## Values of density of states near the Fermi level and defect formation energy across boron interstitials

We report the calculated density of states near the Fermi level and defect formation energy of 13 boron interstitials. All values come from PBE runs in the unnamed plane-wave code.

| crystal | crystal structure | defect | DOS within 0.4 eV of the Fermi level (states/eV per atom) | defect formation energy (eV) |
|---|---|---|---|---|
| TiZn2Ni2Au | P4mm | B interstitial, cell of 25 atoms | 0.62 | 0.308 |
| ZrBe5 | P6/mmm | B interstitial, cell of 55 atoms | 0.27 | 2.226 |
| Co2Ni2Si7Ge | Fmm2 | B interstitial, cell of 25 atoms | 0.24 | 3.167 |
| In | R-3m | B interstitial, cell of 28 atoms | 0.46 | 2.041 |
| Ta4Co2N | Fd-3m | B interstitial, cell of 29 atoms | 0.89 | 0.627 |
| ZrGa3 | I4/mmm | B interstitial, cell of 33 atoms | 0.30 | 2.175 |
| TiNi | P2_1/m | B interstitial, −1.5% biaxial strain in the (010) plane, cell of 25 atoms | 0.92 | 0.005 |
| ZrTi3N4 | Cmmm | B interstitial, cell of 33 atoms | 0.38 | 4.107 |
| Na2Au2GePb | Cm | B interstitial, cell of 25 atoms | 0.27 | 1.967 |
| FeB | Pnma | B interstitial, cell of 33 atoms | 0.75 | 3.411 |
| Ni3Pt | Cu3Au type | B interstitial, cell of 33 atoms | 1.46 | -0.143 |
| TiSi | Pnma | B interstitial, cell of 33 atoms | 0.44 | 1.367 |
| Co2Si | Pnma | B interstitial, cell of 25 atoms | 0.83 | 1.387 |

In most cases, the defect formation energy is lower where the density of states near the Fermi level is higher. Compared with the B interstitial in Na2Au2GePb, the B interstitial in FeB has a higher density of states near the Fermi level, 0.75 states/eV per atom against 0.27 states/eV per atom, and nevertheless a higher defect formation energy, 3.411 eV against 1.967 eV.

Defect energies are referenced to the pure elements as reservoirs for exchanged atoms, and all defects are neutral.